**A table of minimum direct gaps for crystals that contain cadmium**

The 13 crystals that contain cadmium in the table were treated with AM05 in Quantum ESPRESSO 7.5, and their minimum direct gaps are given as calculated. The crystal structures had been relaxed beforehand with r2SCAN. The mean atomic mass requires no calculation, since the formula alone fixes it.

| crystal | structure | mean atomic mass (u) | minimum direct gap (eV) |
|---|---|---|---|
| Sc2CdTe4 | I-4 | 101.82 | 1.7 |
| MgZnCd2Te4 | Pm | 103.11 | 1.0 |
| Al4CdO7 | C2/c | 27.69 | 3.1 |
| CdPb2S3 | Immm | 103.83 | 1.2 |
| Sc2CdS4 | I-4 | 47.22 | 2.7 |
| Zn3CdHgSe5 | Imm2 | 90.40 | 0.4 |
| MgZn2CdO4 | Pm | 41.43 | 0.7 |
| Cd5HgS6 | P3m1 | 79.58 | 0.6 |
| Zn4CdO5 | I-4m2 | 45.39 | 0.3 |
| CdAgAuSiS4 | I-4 | 71.70 | 0.6 |
| LiCdAgSiS4 | I-4 | 47.94 | 1.9 |
| CdO2 | Pa-3 | 48.14 | 1.3 |
| TaCd2N3 | C2/m | 74.63 | 1.2 |

No crystal in the table exceeds Al4CdO7 in minimum direct gap, at 3.1 eV, and none falls below Zn4CdO5, at 0.3 eV. Ranked by minimum direct gap, the crystals show no orderly sequence in mean atomic mass.